This table contains 6 films with (10-10) faces with their mean nearest-neighbour distance, band gap, ionisation energy and electron affinity, calculated with PBE in VASP.

```
crystal	crystal structure	film	mean nearest-neighbour distance (Å)	band gap (eV)	ionisation energy (eV)	electron affinity (eV)
ZrHfC2(10-10)	R-3m	3.8 Å	2.172	0.39	3.58	3.2
ZnTe(10-10)	wurtzite	15.1 Å	2.636	1.45	5.19	3.7
Zn3Te2Se(10-10)	–	11 Å, Se at the surface	2.543	1.40	5.46	4.1
MgO(10-10)	wurtzite	5.7 Å	1.904	2.90	5.57	2.7
MgTe(10-10)	NiAs type	7.3 Å	2.935	1.52	5.63	4.1
SiO2(10-10)	R32	9.3 Å	1.621	3.77	7.90	4.1
```

Band gap and ionisation energy tend to rise together across the table. ZnTe(10-10) and Zn3Te2Se(10-10) do not follow this tendency. The band gap of ZnTe(10-10) is larger (1.45 eV vs. 1.40 eV), yet its ionisation energy is lower than that of Zn3Te2Se(10-10) (5.19 eV vs. 5.46 eV). Band gap: maximum 3.77 eV for SiO2(10-10), minimum 0.39 eV for ZrHfC2(10-10).